This table holds calculated values, not measured ones: the Fermi velocity and density of states near the Fermi level of 8 crystals of space group P4/mmm, obtained with RPBE in GPAW 26.7.0. The geometries were fixed in advance by a relaxation with PBEsol, and these calculations used them as they were. I did not calculate the mean atomic mass. It comes directly from the chemical formula.

| crystal | mean atomic mass (u) | mean Fermi velocity (×10⁵ m/s) | DOS within 0.2 eV of the Fermi level (states/eV per atom) |
|---|---|---|---|
| FeCu | 59.7 | 3.52 | 1.0 |
| CuAu | 130.3 | 13.24 | 0.3 |
| Al2CoRu | 53.5 | 3.92 | 0.6 |
| Al2PtRh | 88.0 | 5.93 | 0.4 |
| ZnCo2Sn | 75.5 | 3.03 | 0.6 |
| ZnCd2Pt | 121.3 | 9.11 | 0.4 |
| Al2CoPt | 77.0 | 6.49 | 0.3 |
| HfTiSi2 | 70.6 | 3.33 | 0.3 |

As a tendency, the mean atomic mass and the Fermi velocity rise together in this table. Compare ZnCo2Sn with Al2CoRu. Although ZnCo2Sn has the higher mean atomic mass, 75.5 u against 53.5 u, its Fermi velocity of 3.03 ×10⁵ m/s is lower than that of Al2CoRu, 3.92 ×10⁵ m/s. Of all the crystals here, CuAu has the highest Fermi velocity (13.24 ×10⁵ m/s), while ZnCo2Sn has the lowest (3.03 ×10⁵ m/s).